**Crystals of three elements: formation energies**

For 15 crystals of three elements, the formation energies were calculated with PBE. The calculations were run in ABINIT 10.8.3, and the results are collected in the table. The mean atomic mass is not a calculated result but follows from the formula.

```
crystal          mean atomic mass (u)  formation energy (eV/atom)
HfWN2 (P-6m2)                    97.6                      −0.938
TiVSi4 (F222)                    35.2                      −0.499
Ru2BSb (P2_1)                    83.7                       0.194
TiTaAl4 (Imma)                   56.1                      −0.330
GaB2P3 (P3m1)                    30.7                      −0.183
ZnSiN2 (P3m1)                    30.4                      −0.454
SiGeO4 (C222_1)                  27.5                      −2.150
Ta5NbP6 (P-6)                    98.6                      −0.397
In4AsN3 (P-43m)                  72.0                       0.199
Hf3SnC4 (P-43m)                  87.8                      −0.016
Ta2W3N5 (P-6m2)                  98.3                      −0.502
CrMoB4 (P6/mmm)                  31.9                      −0.332
MgSnO3 (R32)                     38.2                      −2.011
MgSc2Si2 (P4mm)                  34.1                      −0.047
Al2AsP (R3m)                     40.0                      −0.557
```

The formation energy of In4AsN3, 0.199 eV/atom, is the highest value in the table. At the other end, −2.150 eV/atom is obtained for SiGeO4. Between mean atomic mass and formation energy, no clear connection can be made out for these crystals.